Table of maximum shift of a host atom, density of states near the Fermi level and defect formation energy for point defects in crystals that contain titanium

This table contains calculated values of maximum shift of a host atom, density of states near the Fermi level and defect formation energy for 12 point defects in crystals that contain titanium. The calculations used PBEsol and were carried out in VASP.

| crystal | crystal structure | defect | max. shift of a host atom (Å) | DOS within 0.4 eV of the Fermi level (states/eV per atom) | defect formation energy (eV) |
|---|---|---|---|---|---|
| HfTiW2O8 | Cmm2 | Hf-on-W antisite (site 2 of 2), cell of 24 atoms | 0.20 | 0.343 | -5.060 |
| Ti3NbSi4 | Pmmm | Ti-on-Nb antisite, +1% biaxial strain in the (001) plane, cell of 32 atoms | 0.05 | 0.625 | -0.330 |
| Hf2Ti2C3N | R3m | C vacancy (site 3 of 3), cell of 31 atoms | 0.08 | 0.246 | 1.466 |
| TiNiSi4 | R-3m | Si vacancy (7-fold site), cell of 23 atoms | 0.09 | 0.435 | 1.802 |
| TiNbC2 | P4/mmm | B interstitial, cell of 33 atoms | 0.28 | 0.320 | 2.297 |
| TiNbAlC | P-6m2 | C-on-Al antisite (next to 6 Al and 6 Ti), +0.5% biaxial strain in the (0001) plane, cell of 32 atoms | 0.13 | 0.372 | 3.539 |
| ZrTi3Si8 | Cm | Ti vacancy (site 1 of 2), cell of 23 atoms | 0.14 | 0.309 | 3.632 |
| HfTiN | Cmmm | Ti vacancy, cell of 23 atoms | 0.13 | 0.562 | 3.727 |
| Ti2SnB | P6_3/mmc | Ti interstitial, cell of 33 atoms | 0.76 | 0.460 | 4.262 |
| Ti5CN4 | C2/m | Ti vacancy (next to 2 C and 4 N), cell of 29 atoms | 0.10 | 0.293 | 4.845 |
| TiTa3Nb2C3 | Cm | Ta vacancy (site 3 of 3), cell of 26 atoms | 0.10 | 0.530 | 5.154 |
| TiTaNbN3 | P-6 | Ta vacancy, cell of 35 atoms | 0.15 | 0.316 | 5.963 |

No clear relation between defect formation energy and maximum shift of a host atom is seen in this table. The largest maximum shift of a host atom in the table belongs to the Ti interstitial in Ti2SnB (0.76 Å), the smallest to the Ti-on-Nb antisite in Ti3NbSi4 (0.05 Å). The defects are neutral. Their energies refer to atoms exchanged with the pure elements.